### Survey of lattice parameter c and band gap across crystals of space group R-3m that contain chlorine

The lattice parameter c and band gap tabulated here were calculated for 6 crystals of space group R-3m that contain chlorine. The calculations used LAK and were run in VASP.

```
crystal       c (Å)  band gap (eV)
Ba2NCl        22.91          1.284
Sr2NCl        21.16          2.225
Ca2NCl        19.77          2.846
NaAgCl2       19.21          3.267
Cs2Cd2Br3Cl3  18.87          1.969
NaLiCl2       18.65          6.738
```

The band gap and the lattice parameter c broadly move in opposite directions: entries whose band gap is larger mostly have a lattice parameter c that is smaller. An exception is Ca2NCl compared with Cs2Cd2Br3Cl3: although the band gap of Ca2NCl is larger (2.846 eV against 1.969 eV), its lattice parameter c is larger (19.77 Å against 18.87 Å). A mean lattice parameter c of 21.28 Å is found for the 3 crystals that contain nitrogen, and one of 18.91 Å for those that do not. The lattice parameter c increases steadily through the series Ca2NCl 19.77 Å, Sr2NCl 21.16 Å, Ba2NCl 22.91 Å, which differs only in one element taken from successive rows of the same group.